For 14 crystals that contain chlorine, the following table gives the band gaps. These values come from calculations with G0W0@PBEsol, carried out in VASP 6.6.1. It should be kept in mind that the geometries come from a prior relaxation with PBEsol. Mean atomic mass is included for comparison, but it comes from the formula and not from the calculations.

| crystal | mean atomic mass (u) | band gap (eV) |
|---|---|---|
| Cs2PtCl6 (Fm-3m) | 74.8 | 4.3 |
| AgCl (zinc blende) | 71.7 | 2.6 |
| Ba2BrClF2 (P4mm) | 71.3 | 7.5 |
| Cs2TeCl6 (Fm-3m) | 67.3 | 4.2 |
| BaClF (P4/nmm) | 63.9 | 7.9 |
| Ca3BiCl3 (Pm-3m) | 62.2 | 3.3 |
| RbCl (rock salt) | 60.5 | 7.8 |
| Rb2TeCl6 (Fm-3m) | 56.8 | 4.1 |
| SrClF (P4/nmm) | 47.4 | 8.6 |
| CsHClF (Ima2) | 47.1 | 8.2 |
| YClO (P4/nmm) | 46.8 | 6.7 |
| Sr2ClF3 (R3m) | 44.6 | 9.0 |
| NaCl (rock salt) | 29.2 | 8.0 |
| LiCl (rock salt) | 21.2 | 9.1 |

As a tendency, the crystals whose mean atomic mass is higher show a smaller band gap, even if a few do not fit. Ba2BrClF2 and Rb2TeCl6 run against this tendency. Ba2BrClF2 has the higher mean atomic mass (71.3 u against 56.8 u), while its band gap of 7.5 eV is larger than the 4.1 eV of Rb2TeCl6. The same reversal appears when Cs2PtCl6 is compared with Ca3BiCl3. The mean atomic mass of Cs2PtCl6, 74.8 u, is higher than that of Ca3BiCl3, 62.2 u, whereas the band gap of Cs2PtCl6 is larger, at 4.3 eV against 3.3 eV.